The distance to the site's neighbours and change in volume per atom of point defects in crystals that contain indium

Here we turn to 10 point defects in crystals that contain indium. Their distance to the site's neighbours and change in volume per atom, as calculated with PET-OMat-S in UPET, are listed in the table that follows.

```
crystal     crystal structure                                                             defect  mean distance to neighbours (Å)  change in volume (%)
InBP2                     R3m                                         Ge-doped, cell of 28 atoms                             2.36                 -1.67
GaInAsP                  Pmm2  Sn-doped, −1% biaxial strain in the (001) plane, cell of 32 atoms                             2.60                  0.16
AlIn4As2P3                R3m                                                            11.1% C                             2.15                 -3.15
Al4InAs2P3                R3m                                         Se-doped, cell of 30 atoms                             2.59                  0.97
AlGaIn2N4                 I-4                                         Si-doped, cell of 32 atoms                             1.80                 -1.52
InCuSe2                 I-42d                                                           12.5% Sn                             2.73                  0.70
GaInP2                     Pm                                          C-doped, cell of 24 atoms                             2.15                 -3.56
Al3GaInAs5                R3m                                         Sn-doped, cell of 40 atoms                             2.63                  0.16
In3Sb2As                 P3m1                                         Se-doped, cell of 24 atoms                             2.86                  1.36
GaIn3As4                  R3m                                         Fe-doped, cell of 32 atoms                             2.47                 -0.77
```

The distance to the site's neighbours is largest for Se-doped In3Sb2As, where it reaches 2.86 Å, and smallest for Si-doped AlGaIn2N4, where it comes to 1.80 Å. On the whole, crystals with a larger change in volume per atom also tend to have a larger distance to the site's neighbours, although the trend is not without exceptions. The tendency does not hold for Se-doped Al4InAs2P3 and Sn-doped Al3GaInAs5. With a larger change in volume per atom (0.97 % against 0.16 %), Se-doped Al4InAs2P3 still has a smaller distance to the site's neighbours (2.59 Å against 2.63 Å). The 6 crystals that contain arsenic have a mean distance to the site's neighbours of 2.55 Å, while the remaining ones average 2.26 Å.